**Volume per atom and effective hole mass of crystals of two elements**

This memo covers 8 crystals of two elements. Their volume per atom and effective hole mass come from r2SCAN+D3(BJ) calculations run in VASP and are given in the table that follows. The mean atomic mass follows from the formula, so it does not depend on the method used.

```
crystal  structure  volume per atom (Å³)  hole mass (mₑ)  mean atomic mass (u)
NbBr5         I4/m                30.887            2.01                  82.1
TiBr4         C2/c                29.250            0.99                  73.5
HgS           Pnma                24.721            0.77                 116.3
H2O         P4_2nm                 5.903            2.29                   6.0
AlTe          C2/m                31.467            0.54                  77.3
BN        wurtzite                 5.872            0.67                  12.4
ZrI4          P2/c                41.358            0.73                 119.8
HfS3        P2_1/m                20.230            0.68                  68.7
```

The effective hole mass spans a range from 0.54 mₑ for AlTe up to 2.29 mₑ for H2O. In this table, effective hole mass and volume per atom show no clear relation to each other.